## Calculated maximum zone-centre phonon frequency without LO shift, minimum optical phonon frequency and volume per atom of crystals of three elements

We calculate the maximum zone-centre phonon frequency without LO shift, minimum optical phonon frequency and volume per atom of 20 crystals of three elements with PET-OMat-S, using UPET, and collect the results in the table below. The mean atomic mass is not a result of the calculations. It follows directly from the formula.

| crystal | max. phonon at Γ, no LO shift (cm⁻¹) | mean atomic mass (u) | min. optical phonon at Γ (cm⁻¹) | volume per atom (Å³) |
|---|---|---|---|---|
| ZrGe2O6 (C222) | 960 | 36.9 | −91.94 | 19.767 |
| Ti4HCl (P2/m) | 858 | 38.0 | −378.25 | 14.328 |
| InB5P6 (Cm) | 777 | 29.6 | 61.07 | 13.793 |
| TiMnO4 (Cmmm) | 740 | 27.8 | 74.87 | 10.211 |
| AlMoN2 (P-3m1) | 723 | 37.7 | 225.19 | 9.312 |
| AlB3P4 (P-43m) | 693 | 22.9 | 213.93 | 13.985 |
| Ga2FeO4 (spinel) | 668 | 37.0 | 125.56 | 11.077 |
| ScTaO4 (P-4m2) | 661 | 48.3 | −118.69 | 10.820 |
| NiRuSi2 (P4/mmm) | 434 | 54.0 | 108.29 | 12.014 |
| HfAu2S3 (Cc) | 400 | 111.4 | 16.93 | 29.294 |
| Al3CoCu2 (P4/mmm) | 367 | 44.5 | 118.19 | 12.660 |
| Ga7Sb4P3 (R3m) | 339 | 76.3 | 28.46 | 25.977 |
| FeTeSe (Pmn2_1) | 275 | 87.5 | 113.13 | 18.901 |
| GaFeMo (I4mm) | 256 | 73.8 | 175.55 | 13.410 |
| PdIrGe2 (Pmc2_1) | 246 | 111.0 | 78.11 | 16.270 |
| PdPt5Ge3 (Amm2) | 242 | 144.4 | 41.85 | 15.795 |
| FeNiIr2 (P4/mmm) | 240 | 124.7 | 116.67 | 12.953 |
| Zn5Hg3Se8 (P3m1) | 218 | 97.5 | 17.21 | 26.188 |
| Sc2TlBi3 (P-6m2) | 186 | 153.5 | 42.64 | 31.285 |
| Zn3Cd3As4 (P-42m) | 171 | 83.3 | −29.77 | 24.184 |

You can see a tendency for the mean atomic mass to be lower where the maximum zone-centre phonon frequency without LO shift is higher. Ti4HCl does not fit this tendency: its maximum zone-centre phonon frequency without LO shift is higher than that of AlB3P4 (858 cm⁻¹ against 693 cm⁻¹), yet its mean atomic mass is higher, 38.0 u against 22.9 u. The 4 crystals that contain oxygen have a mean maximum zone-centre phonon frequency without LO shift of 757 cm⁻¹. The others average 402 cm⁻¹. In this table, a negative frequency stands for an imaginary one. An imaginary frequency tells you that the structure is not stable in this form.